### Volume per atom and density of crystals of space group P4/mmm that contain oxygen

For 9 crystals of space group P4/mmm that contain oxygen, the volume per atom and density were calculated with MACE-MPA-0 in MACE and collected in the table below.

```
crystal    volume per atom (Å³)  density (g/cm³)
ReMoO6                   13.951             5.63
LaTaGe2O6                16.103             5.79
LiHf2AlO6                13.454             6.01
Ba2NbFeO6                13.982             6.17
LaLuSc2O6                13.104             6.33
LuTiAl2O6                 9.746             6.35
YAlBi2O6                 13.800             7.58
Lu2MgTiO6                11.246             7.65
TiMnPb2O6                12.339             8.25
```

The volume per atom was largest for LaTaGe2O6 and smallest for LuTiAl2O6, with values of 16.103 Å³ and 9.746 Å³. A larger volume per atom tended to go with a lower density in this table. An example that did not follow was YAlBi2O6 against LaLuSc2O6. The volume per atom was 13.800 Å³ for YAlBi2O6 and 13.104 Å³ for LaLuSc2O6, yet the density of YAlBi2O6 (7.58 g/cm³) was higher than that of LaLuSc2O6 (6.33 g/cm³). Compared with LaLuSc2O6, YAlBi2O6 has more volume per atom yet a higher density. Its atoms weigh 63 u on average, against 50 u for those of LaLuSc2O6, and this difference accounts for the result. TiMnPb2O6 compared with LuTiAl2O6 is an exception too. Although the volume per atom of TiMnPb2O6 is larger (12.339 Å³ against 9.746 Å³), its density is higher: 8.25 g/cm³ against 6.35 g/cm³. The mean atomic mass of TiMnPb2O6 is 61 u, while that of LuTiAl2O6 is 37 u. This is why TiMnPb2O6 ends up denser than LuTiAl2O6, even though each of its atoms occupies more volume. The 3 crystals that contain titanium had a mean volume per atom of 11.110 Å³, the others one of 14.066 Å³.